## Band gap, formation energy and mean nearest-neighbour distance of crystals of space group P1

We consider 13 crystals of space group P1. Their band gap, formation energy and mean nearest-neighbour distance were calculated at the PBE level with the unnamed code and are listed in the table. The column for the mean atomic mass is derived from the formula rather than from the calculations.

```
crystal       band gap (eV)  formation energy (eV/atom)  mean atomic mass (u)  mean nearest-neighbour distance (Å)
SiO2                    5.6                       -2.75                  20.0                                 1.63
AlInSiGeO7              2.8                       -2.20                  32.2                                 1.75
YInSiGeO7               3.1                       -2.40                  37.9                                 1.79
Zn4SiGe2SnN8            1.5                       -0.24                  41.6                                 1.90
Na3LiFe4O8              1.5                       -1.55                  26.7                                 1.95
Zr3HfO8                 3.7                       -3.43                  48.3                                 2.09
CrW4MoN6                0.0                       -0.22                  80.6                                 2.13
Co2Ni2SiGe3             0.0                       -0.33                  60.2                                 2.33
AlGaIn2Se4S2            0.0                       -0.56                  70.6                                 2.51
AlGa4Sb3AsP             0.2                       -0.23                  77.7                                 2.53
ZnCd4HgSe5S             0.4                       -0.57                  95.2                                 2.57
Fe4Ni3PdPt4             0.0                       -0.14                 107.2                                 2.58
HfSn3TeSe2S5            0.0                       -0.55                  81.7                                 2.62
```

The formation energy and the band gap broadly move in opposite directions: a higher formation energy usually goes with a smaller band gap. Compared with AlGaIn2Se4S2, Zn4SiGe2SnN8 has a higher formation energy (-0.24 eV/atom versus -0.56 eV/atom) but a band gap that is larger (1.5 eV versus 0.0 eV), contrary to the general tendency. Taking only the 5 crystals that contain oxygen, the mean band gap comes to 3.3 eV. Over all other entries it is 0.3 eV.